**Crystals with the half-Heusler structure that contain tin and their calculated Fermi velocity and net spin moment per atom**

We calculated the Fermi velocity and net spin moment per atom of 6 crystals with the half-Heusler structure that contain tin using r2SCAN as implemented in VASP 6.6.1, and the results are collected in the following table. The geometries were taken from earlier relaxations performed with PBEsol. The mean atomic mass given in the table follows from the composition alone and does not depend on the calculations.

<table>
<tr><th>crystal</th><th>mean Fermi velocity (×10⁵ m/s)</th><th>mean atomic mass (u)</th><th>net moment per atom (μB)</th></tr>
<tr><td>ErHgSn</td><td>1.3</td><td>162.19</td><td>0.9</td></tr>
<tr><td>ErAgSn</td><td>0.5</td><td>131.28</td><td>1.0</td></tr>
<tr><td>ErAuSn</td><td>0.4</td><td>160.98</td><td>1.0</td></tr>
<tr><td>ErCuSn</td><td>0.4</td><td>116.51</td><td>1.0</td></tr>
<tr><td>HoAuSn</td><td>1.0</td><td>160.20</td><td>1.2</td></tr>
<tr><td>LiTbSn</td><td>0.5</td><td>94.86</td><td>2.0</td></tr>
</table>

Across the table, the mean atomic mass generally runs opposite to the net spin moment per atom: where the net spin moment per atom is larger, the mean atomic mass is usually lower. For HoAuSn and ErCuSn the tendency does not hold. With 1.2 μB, the net spin moment per atom of HoAuSn is larger than the 1.0 μB of ErCuSn, yet its mean atomic mass, 160.20 u, is higher than 116.51 u. The largest net spin moment per atom in the table is found for LiTbSn, at 2.0 μB, and the smallest for ErHgSn, at 0.9 μB.